Listed here are 10 point defects in crystals that contain nitrogen together with their maximum shift of a host atom and defect formation energy. The values come from PET-OMat-S calculations run in UPET 0.3.1.

| crystal | crystal structure | defect | max. shift of a host atom (Å) | defect formation energy (eV) |
|---|---|---|---|---|
| Al5InN6 | P2/m | Al vacancy (site 2 of 3), cell of 23 atoms | 0.22 | 6.71 |
| WMoN2 | P3m1 | Mo vacancy (site 2 of 2), cell of 31 atoms | 0.10 | -0.27 |
| HgSnPN | P3m1 | Sn interstitial, cell of 37 atoms | 1.47 | -0.47 |
| GaN | wurtzite | Ga vacancy, +4.5% biaxial strain in the (0001) plane, cell of 35 atoms | 0.33 | 5.89 |
| WMo3N4 | P-6m2 | N vacancy (next to 3 Mo and 3 W), cell of 31 atoms | 0.04 | 1.44 |
| Si2Ge3SnN8 | R3m | N vacancy (next to 2 Ge and 2 Si), cell of 27 atoms | 0.19 | 2.70 |
| In5As4N | R3m | As vacancy (site 4 of 4), cell of 29 atoms | 0.41 | 1.77 |
| TaNbN2 | P-3m1 | Nb vacancy, cell of 31 atoms | 0.07 | 1.22 |
| Sc5GaN6 | P-6m2 | Sc vacancy (site 3 of 3), cell of 35 atoms | 0.18 | 9.43 |
| Ti5Nb2N7 | C2/m | N vacancy (site 4 of 4), cell of 41 atoms | 0.07 | 2.16 |

The defect formation energy ranges from -0.47 eV for the Sn interstitial in HgSnPN to 9.43 eV for the Sc vacancy in Sc5GaN6. No clear trend links the maximum shift of a host atom to the defect formation energy in the data shown.